We calculated the shear modulus, elastic constant C12, elastic constant C11 and density of 7 crystals that contain bismuth. The method was r2SCAN, and the program was the unnamed code.

| crystal | structure | shear modulus (GPa) | C12 (GPa) | C11 (GPa) | density (g/cm³) |
|---|---|---|---|---|---|
| Cs2InBiBr6 | Fm-3m | 7.13 | 4.34 | 40.10 | 4.3 |
| Ca4BiAsO | I4mm | 37.49 | 28.21 | 110.81 | 4.4 |
| Al2BiAs | P-4m2 | 33.93 | 20.99 | 110.85 | 5.2 |
| K2TaBiO6 | Fm-3m | 108.51 | 59.54 | 363.15 | 6.9 |
| ScAlBi2O6 | P-6m2 | 48.60 | 142.65 | 195.92 | 7.1 |
| ScFeBi2O6 | R3 | 38.72 | 107.41 | 202.73 | 7.8 |
| V2MnCoBi2 | R3m | 36.71 | 117.36 | 190.08 | 10.2 |

The density is highest for V2MnCoBi2 (10.2 g/cm³) and lowest for Cs2InBiBr6 (4.3 g/cm³). In most cases, a crystal with a higher density also has a higher elastic constant C12. This is a tendency, not a law. Ca4BiAsO and Al2BiAs are a counterexample. With 5.2 g/cm³ against 4.4 g/cm³, Al2BiAs has the higher density. But its elastic constant C12 is lower: 20.99 GPa, against 28.21 GPa for Ca4BiAsO.